**Calculated effective electron mass and lattice parameter b for crystals of space group P2/m that contain chlorine**

The rows hold 6 crystals of space group P2/m that contain chlorine. Their effective electron mass and lattice parameter b are calculated values, obtained with PBE in GPAW 26.7.0.

| crystal | electron mass (mₑ) | b (Å) |
|---|---|---|
| K6BrCl5 | 0.4 | 4.53 |
| Cs5RbCl6 | 0.4 | 4.16 |
| Y4AsClO4 | 0.7 | 3.85 |
| GaHgS2Cl | 0.2 | 3.56 |
| GaCdS2Cl | 0.2 | 3.54 |
| ZnGaS2Cl | 0.2 | 3.52 |

At the top for lattice parameter b stands K6BrCl5, with 4.53 Å. At the bottom stands ZnGaS2Cl, with 3.52 Å. Effective electron mass and lattice parameter b go together, as a rule. A larger effective electron mass mostly comes with a larger lattice parameter b.

Y4AsClO4 and K6BrCl5 go against this. Y4AsClO4 has the larger effective electron mass (0.7 mₑ against 0.4 mₑ) but the smaller lattice parameter b (3.85 Å against 4.53 Å). Split the table. The 3 crystals that contain sulfur average 3.54 Å in lattice parameter b, the remaining ones 4.18 Å.